### Calculated surface energy and mean nearest-neighbour distance of films that contain gallium

Using UPET 0.3.1 at the PET-OMat-S level, we calculated the surface energy and mean nearest-neighbour distance of 9 films that contain gallium. The results are tabulated below.

| crystal | crystal structure | film | surface energy (J/m²) | mean nearest-neighbour distance (Å) |
|---|---|---|---|---|
| TiGaNi(10-10) | P-62m | 17.4 Å | 2.1 | 2.491 |
| AlGa2AsP2(010) | Imm2 | 5.9 Å | 0.8 | 2.385 |
| AlGa3As3P(010) | Cm | 9.9 Å | 0.6 | 2.420 |
| GaAlP2(11-20) | P3m1 | 3.9 Å | 0.6 | 2.310 |
| AlGa2As3(010) | Imm2 | 12.2 Å | 0.6 | 2.471 |
| GaInAsP(11-20) | R3m | 12.4 Å | 0.6 | 2.444 |
| GaInAsN(11-20) | P3m1 | 7.5 Å | 0.4 | 2.094 |
| Ga2PN(11-20) | P3m1 | 7.1 Å | 0.3 | 2.017 |
| CaGa2C2(110) | P2/m | 5.1 Å | 0.2 | 2.059 |

At 2.1 J/m², the surface energy of TiGaNi(10-10) is the highest in the set. At the other end, CaGa2C2(110) has a surface energy of 0.2 J/m². Crystals with a larger mean nearest-neighbour distance generally have a higher surface energy as well, although the trend is not without exceptions. For AlGa2As3(010) and AlGa2AsP2(010) the pattern is reversed: AlGa2As3(010) has the larger mean nearest-neighbour distance (2.471 Å vs 2.385 Å) but the lower surface energy (0.6 J/m² vs 0.8 J/m²).